Elastic constant C33, mean nearest-neighbour distance and Young's modulus of crystals of space group R-3m: Calculated Values

For 10 crystals of space group R-3m, the elastic constant C33, mean nearest-neighbour distance and Young's modulus were calculated with PBEsol using the unnamed code, and the table gives the results.

| crystal | C33 (GPa) | mean nearest-neighbour distance (Å) | Young's modulus (GPa) |
|---|---|---|---|
| K4PbP2 | 24 | 3.032 | 20 |
| BaHfAs2 | 133 | 2.853 | 101 |
| Pd5Pt3 | 352 | 2.748 | 184 |
| AlAu | 243 | 2.689 | 61 |
| Nb2Fe3Mo | 422 | 2.523 | 275 |
| InCd2N | 98 | 2.516 | 70 |
| Sc3InN4 | 399 | 2.243 | 330 |
| In4C3 | 167 | 2.224 | 143 |
| AlGaAg2O4 | 467 | 1.990 | 151 |
| CuBiO2 | 201 | 1.943 | 54 |

Of all entries, Sc3InN4 reaches the highest Young's modulus (330 GPa) and K4PbP2 the lowest (20 GPa). Crystals with a higher Young's modulus mostly have a higher elastic constant C33 as well. Compare BaHfAs2 with AlAu: the Young's modulus is 101 GPa against 61 GPa, while the elastic constant C33 is 133 GPa against 243 GPa, so BaHfAs2 has the lower elastic constant C33 despite the higher Young's modulus. Another case runs against the trend. InCd2N has a higher Young's modulus than CuBiO2, 70 GPa against 54 GPa, but its elastic constant C33 of 98 GPa is lower than the 201 GPa of CuBiO2.